Transverse speed of sound, Young's modulus and bulk modulus of crystals that contain germanium

The table lists 9 crystals that contain germanium. For each crystal it gives the transverse speed of sound, Young's modulus and bulk modulus. All values were calculated with MACE-MPA-0 in MACE.

```
crystal     structure  transverse speed of sound (km/s)  Young's modulus (GPa)  bulk modulus (GPa)
HfSi2GeO8        Pmmm                               4.7                  344.2              230.02
YTaGe2         Pmc2_1                               2.6                  162.3              130.52
MgTiGeSnO6         R3                               3.2                  131.9              113.24
Zr3Ge3N8           R3                               2.9                  121.1              112.57
GeSn3C2        C222_1                               2.4                   94.1               90.56
Ge4SnC           P2_1                               2.1                   66.1               68.73
CdCu2GeTe4         P1                               1.4                   31.4               38.44
Zr2GeO6            C2                               1.7                   22.2               17.58
GeSe4C             Cc                               1.3                   17.2               12.87
```

Of all crystals here, HfSi2GeO8 has the highest Young's modulus. Its value is 344.2 GPa. The lowest Young's modulus is that of GeSe4C, at 17.2 GPa. Rank the crystals by Young's modulus. Rank them again by bulk modulus. The two rankings match without exception.